Comparing minimum direct gaps across crystals that contain rubidium

Below, the table shows the minimum direct gaps of 8 crystals that contain rubidium, as we calculate them with rSCAN in VASP. For the geometry, we rely on a prior relaxation with PBE. The formula of each crystal fixes its mean atomic mass, so this column is not a result of the calculations.

```
crystal           mean atomic mass (u)  minimum direct gap (eV)
RbAlH4 (I-4m2)                      19                    4.825
RbKMn2F6 (Fm-3m)                    35                    3.721
RbKCd2F6 (Fm-3m)                    46                    3.785
RbNaHI (P4mm)                       59                    4.050
RbAgCl2 (P-3m1)                     66                    3.088
Rb6Br4O (R-3c)                      77                    1.839
RbAgBr2 (P-3m1)                     88                    2.774
RbAgI2 (P-3m1)                     112                    2.765
```

Crystals with a larger minimum direct gap tend to have a lower mean atomic mass. Compared with RbKMn2F6, RbNaHI goes against the trend. It has a larger minimum direct gap, 4.050 eV instead of 3.721 eV, and still its mean atomic mass of 59 u is higher than the 35 u of RbKMn2F6. The minimum direct gap ranges from 1.839 eV for Rb6Br4O up to 4.825 eV for RbAlH4.